# Selected crystals that contain phosphorus: calculated maximum zone-centre phonon frequency without LO shift, estimated Vickers hardness and minimum optical phonon frequency

Listed below are 13 crystals that contain phosphorus with their maximum zone-centre phonon frequency without LO shift, estimated Vickers hardness and minimum optical phonon frequency. All values were computed with PET-OMat-S using UPET 0.3.1.

```
crystal,structure,"max. phonon at Γ, no LO shift (cm⁻¹)",estimated Vickers hardness (GPa),min. optical phonon at Γ (cm⁻¹)
In4Sb2AsP,Pmm2,264.8,3.2,34
In4SbP2N,P-4m2,364.1,3.7,38
In4As3P,P3m1,291.6,4.0,36
In2AsP,I-42d,300.2,4.4,58
Al5GaSb3P3,Cm,406.5,4.7,37
AlIn2P2N,P3m1,482.2,5.4,61
Ga5SbAs3P,R3m,337.1,5.6,39
Ga5P4N,Imm2,543.8,8.3,81
AlGa2P2N,I-4m2,500.5,8.6,115
GaB3Sb2AsP,Pm,618.9,9.3,56
Al3GaB2P6,P31m,658.5,9.4,111
B4PN3,P3m1,1104.8,15.7,216
B3P2N,P3m1,967.6,22.0,201
```

The table shows a broad positive relation between maximum zone-centre phonon frequency without LO shift and estimated Vickers hardness: a higher maximum zone-centre phonon frequency without LO shift usually accompanies a higher estimated Vickers hardness. Counter to this, In4SbP2N combines a higher maximum zone-centre phonon frequency without LO shift than In2AsP (364.1 cm⁻¹ against 300.2 cm⁻¹) with a lower estimated Vickers hardness (3.7 GPa against 4.4 GPa). B3P2N has the highest estimated Vickers hardness in the table, 22.0 GPa. The lowest is that of In4Sb2AsP, 3.2 GPa.